Results for crystals that contain tellurium: minimum direct gaps

Below you will find minimum direct gaps of 9 crystals that contain tellurium. The numbers come from PBE+SOC calculations run in GPAW 26.7.0. Structural relaxation was done separately and earlier, with PBEsol. Mean atomic mass is listed for reference only. It comes from the formula, not from the calculations.

| crystal | mean atomic mass (u) | minimum direct gap (eV) |
|---|---|---|
| ZnTe (wurtzite) | 96 | 1.03 |
| TaAg3Te2Se2 (Cmm2) | 115 | 1.69 |
| SrTe (rock salt) | 108 | 2.16 |
| TaAu3Te2Se2 (Cmm2) | 148 | 1.04 |
| Li3TaTe2Se2 (Cmm2) | 77 | 2.22 |
| TaCu3Te2Se2 (Cmm2) | 98 | 1.60 |
| TaCu3Te3Se (R3m) | 104 | 1.51 |
| Zn3Te2Se (P3m1) | 88 | 0.37 |
| Cs2TeI6 (Fm-3m) | 128 | 1.23 |

We could not find any clear link between minimum direct gap and mean atomic mass in these results. The largest minimum direct gap in the table belongs to Li3TaTe2Se2, at 2.22 eV, and the smallest to Zn3Te2Se, at 0.37 eV.